The table below gives the distance to the site's neighbours and change in volume per atom of 9 point defects in crystals that contain aluminium, calculated with EAM in LAMMPS.

<table>
<tr><th>crystal</th><th>crystal structure</th><th>defect</th><th>mean distance to neighbours (Å)</th><th>change in volume (%)</th></tr>
<tr><td>TiTaAl6</td><td>P4/mmm</td><td>Pb-doped, cell of 32 atoms</td><td>3.115</td><td>7.138</td></tr>
<tr><td>Al</td><td>fcc</td><td>1.85% Pb</td><td>3.012</td><td>2.472</td></tr>
<tr><td>TaAl3</td><td>Cu3Au type</td><td>Fe-doped, cell of 32 atoms</td><td>2.808</td><td>2.243</td></tr>
<tr><td>Al5Co2</td><td>P6_3/mmc</td><td>Ni-doped, cell of 28 atoms</td><td>2.763</td><td>1.116</td></tr>
<tr><td>Mg5Al3</td><td>Amm2</td><td>Pb-doped, cell of 64 atoms</td><td>3.157</td><td>1.099</td></tr>
<tr><td>AlPtMo6</td><td>Pm-3</td><td>Au-doped, cell of 32 atoms</td><td>2.843</td><td>0.474</td></tr>
<tr><td>Al7Co</td><td>P-6m2</td><td>Ni-doped, cell of 32 atoms</td><td>2.638</td><td>0.133</td></tr>
<tr><td>Al3Pt2</td><td>P-3m1</td><td>Ni-doped, cell of 30 atoms</td><td>2.647</td><td>−0.816</td></tr>
<tr><td>AlCu</td><td>R-3m</td><td>Fe-doped, cell of 32 atoms</td><td>2.678</td><td>−0.925</td></tr>
</table>

The distances to the site's neighbours and changes in volume per atom broadly rise together: crystals with a larger distance to the site's neighbours mostly show a larger change in volume per atom. Pb-doped Mg5Al3 is an exception: its distance to the site's neighbours is larger than that of Al with 1.85% Pb (3.157 Å against 3.012 Å), yet its change in volume per atom is smaller (1.099 % against 2.472 %). Au-doped AlPtMo6 and Ni-doped Al5Co2 likewise break the trend. The distance to the site's neighbours of Au-doped AlPtMo6 is larger, at 2.843 Å compared with 2.763 Å, whereas its change in volume per atom is smaller: 0.474 % against 1.116 % for Ni-doped Al5Co2. The change in volume per atom ranges from −0.925 % for Fe-doped AlCu to 7.138 % for Pb-doped TiTaAl6.